## Crystals of space group Cm that contain phosphorus: minimum direct gaps

This section reports minimum direct gaps of 11 crystals of space group Cm that contain phosphorus, computed with GLLB-SC in GPAW. Structures were taken from a prior relaxation with r2SCAN. The mean atomic mass is not a calculated quantity. It follows directly from the chemical formula.

```
crystal,mean atomic mass (u),minimum direct gap (eV)
Ga6As5P,68.7,1.282
GaIn3P4,67.3,1.357
AlIn3P4,61.9,2.121
Ga4P3F3,42.9,3.283
B2AsP,31.9,1.873
AlGa3As2P2,56.0,2.061
AlGa2P3,43.2,2.534
AlGa3As3P,61.5,1.716
Al4AsP3,34.5,2.816
Ga2AsP,61.3,1.873
Al3GaIn2As3P3,58.2,2.329
```

Ga4P3F3 has the largest minimum direct gap in this set (3.283 eV). The smallest value is that of Ga6As5P (1.282 eV). There is a tendency for the minimum direct gap to be smaller in crystals whose mean atomic mass is higher, with some exceptions. Al3GaIn2As3P3 and B2AsP do not follow this tendency. Al3GaIn2As3P3 has the higher mean atomic mass (58.2 u against 31.9 u), but its minimum direct gap (2.329 eV) is larger than that of B2AsP (1.873 eV). Another case: with mean atomic mass values of 61.9 u for AlIn3P4 and 61.3 u for Ga2AsP, AlIn3P4 has the higher mean atomic mass, while its minimum direct gap of 2.121 eV is larger than the value of 1.873 eV found for Ga2AsP.